Here are the calculated maximum atomic spin moment and gap between filled and empty levels for 10 point defects in crystals that contain oxygen, obtained with HSEsol in VASP 6.6.1. The structures used here were relaxed beforehand with PBE.

```
crystal    crystal structure                               defect  max. spin moment of an atom (μB)  gap between filled and empty levels (eV)
HfGeO4                I4_1/a           Nb-doped, cell of 24 atoms                              0.88                                       2.5
ZrO2                P4_2/nmc           Nb-doped, cell of 24 atoms                              0.77                                       1.5
YTaO4                   C2/m                               25% Hf                              0.49                                       1.4
InGaZnO4                 R3m            N-doped, cell of 28 atoms                              0.48                                       0.0
Ba2ScTaO6               Amm2            N-doped, cell of 30 atoms                              0.45                                       0.4
Na2SeO4                 Fddd    Na interstitial, cell of 29 atoms                              0.30                                       2.0
Mg2ZnO3                P-3m1         Zn vacancy, cell of 23 atoms                              0.26                                       0.0
ZnIn2O4               spinel  Zn-on-In antisite, cell of 28 atoms                              0.15                                       0.0
GeSn3O8                 Immm           Ga-doped, cell of 24 atoms                              0.15                                       0.0
LaNbO4                I4_1/a           Sn-doped, cell of 24 atoms                              0.14                                       0.0
```

There is a tendency for the gap between filled and empty levels to be larger in crystals whose maximum atomic spin moment is larger. An exception is YTaO4 with 25% Hf: its maximum atomic spin moment is larger than that of the Na interstitial in Na2SeO4 (0.49 μB against 0.30 μB), yet its gap between filled and empty levels is smaller (1.4 eV against 2.0 eV).